### Table of mean nearest-neighbour distance and minimum direct gap for films with (100) faces

Calculated values of the mean nearest-neighbour distance and minimum direct gap for 9 films with (100) faces are collected in the table. The calculations used LDA in SIESTA.

| crystal | crystal structure | film | mean nearest-neighbour distance (Å) | minimum direct gap (eV) |
|---|---|---|---|---|
| Cd3Br4F2(100) | I4/mmm | 4.0 Å | 2.353 | 1.601 |
| GaInTe5(100) | I-4 | 11.9 Å | 2.696 | 0.880 |
| TiO2(100) | rutile | 11.5 Å | 1.867 | 2.043 |
| SnO2(100) | I4_1/amd | 4.0 Å | 2.014 | 1.593 |
| BaZnAsF(100) | P4/nmm | 4.2 Å | 2.479 | 1.177 |
| GaInTeS(100) | Pmn2_1 | 6.1 Å | 2.523 | 0.281 |
| ZnO(100) | P4_2/mnm | 11.0 Å | 1.886 | 1.282 |
| Pb2SeS(100) | P4/nmm | 6.4 Å | 2.718 | 0.932 |
| Cd2TeSe(100) | Pmn2_1 | 6.7 Å | 2.640 | 1.575 |

On the whole, the minimum direct gap is smaller where the mean nearest-neighbour distance is larger. Cd3Br4F2(100) goes against this tendency. Its mean nearest-neighbour distance is larger than that of ZnO(100) (2.353 Å against 1.886 Å), yet its minimum direct gap, 1.601 eV, is larger than the 1.282 eV of ZnO(100). Looking at the minimum direct gap column, the largest value belongs to TiO2(100) (2.043 eV) and the smallest to GaInTeS(100) (0.281 eV). Take TiO2(100) (mean nearest-neighbour distance 1.867 Å, minimum direct gap 2.043 eV) and ZnO(100) (mean nearest-neighbour distance 1.886 Å, minimum direct gap 1.282 eV): nearly the same mean nearest-neighbour distance, but clearly different minimum direct gap. Splitting the table, the 3 crystals that contain oxygen give a mean minimum direct gap of 1.639 eV and the remaining ones 1.074 eV.